**Values of work function, mean nearest-neighbour distance and density of states near the Fermi level for films with (001) faces**

For each of 11 films with (001) faces, the table gives the work function, mean nearest-neighbour distance and density of states near the Fermi level as calculated with PBEsol in VASP 6.6.1.

```
crystal         crystal structure                     film  work function (eV)  mean nearest-neighbour distance (Å)  DOS within 0.2 eV of the Fermi level (states/eV per atom)
Pt(001)                       fcc                   15.7 Å                 5.8                                 2.75                                                      1.827
Ir2Ru3(001)                     –   9 Å, Ir at the surface                 5.5                                 2.63                                                      1.318
ReW2(001)                    Fmmm                    6.6 Å                 4.9                                 2.64                                                      1.004
MoP4(001)                    C2/c                    8.1 Å                 4.8                                 2.22                                                      0.371
ReMo2(001)                   Fmmm                   19.9 Å                 4.8                                 2.66                                                      1.004
Cu2Pd3(001)                     –  10 Å, Cu at the surface                 4.6                                 2.59                                                      1.175
NiSi(001)                    Pnma                   13.8 Å                 4.5                                 2.26                                                      0.385
HfTa2Si6(001)                C222                   13.3 Å                 4.2                                 2.58                                                      0.441
Ni3Sn2Bi2(001)               C2/m                   15.7 Å                 4.2                                 2.60                                                      0.509
Hf3Nb2C5(001)                   –  12 Å, Nb at the surface                 3.8                                 2.17                                                      0.168
Zr2N(001)                  rutile                    4.9 Å                 3.4                                 2.12                                                      0.979
```

Crystals with a larger mean nearest-neighbour distance tend to have a larger work function. An exception is Ni3Sn2Bi2(001): its mean nearest-neighbour distance is larger than that of MoP4(001) (2.60 Å against 2.22 Å), yet its work function is smaller (4.2 eV against 4.8 eV). Another exception concerns ReMo2(001) and Ir2Ru3(001). Although ReMo2(001) has a larger mean nearest-neighbour distance than Ir2Ru3(001) (2.66 Å against 2.63 Å), its work function is smaller: 4.8 eV against 5.5 eV. No crystal in the table exceeds Pt(001) in mean nearest-neighbour distance (2.75 Å), and none falls below Zr2N(001) (2.12 Å).